Table of effective hole mass, effective electron mass, band gap and formation energy for crystals of space group C222 that contain arsenic

The table below lists the effective hole mass, effective electron mass, band gap and formation energy of 12 crystals of space group C222 that contain arsenic, all of which I calculated with PBEsol in VASP.

```
crystal	hole mass (mₑ)	electron mass (mₑ)	band gap (eV)	formation energy (eV/atom)
In6AsP5	0.08	0.03	0.41	-0.1995
Al3AsP2	0.30	0.30	1.21	-0.5231
Al5InSb2As4	0.21	0.11	0.89	-0.2644
AlGaIn4As2P4	0.12	0.06	0.64	-0.2646
B6SbAsP4	0.27	0.34	0.67	-0.1593
Al6BiSbAs4	0.17	0.10	0.85	-0.2539
Al2SbAs	0.20	0.21	1.05	-0.2541
AlIn2As3	0.07	0.03	0.33	-0.2678
Al6AsP5	0.32	0.31	1.32	-0.5484
Al4GaInAs6	0.18	0.08	1.14	-0.3674
Al3SbAs2	0.21	0.15	0.81	-0.3008
Al2InAs3	0.17	0.08	1.05	-0.3467
```

I see a general tendency for the effective electron mass to be larger in crystals whose effective hole mass is larger. Al5InSb2As4 has a larger effective hole mass than Al2SbAs (0.21 mₑ against 0.20 mₑ), yet its effective electron mass is smaller: 0.11 mₑ against 0.21 mₑ.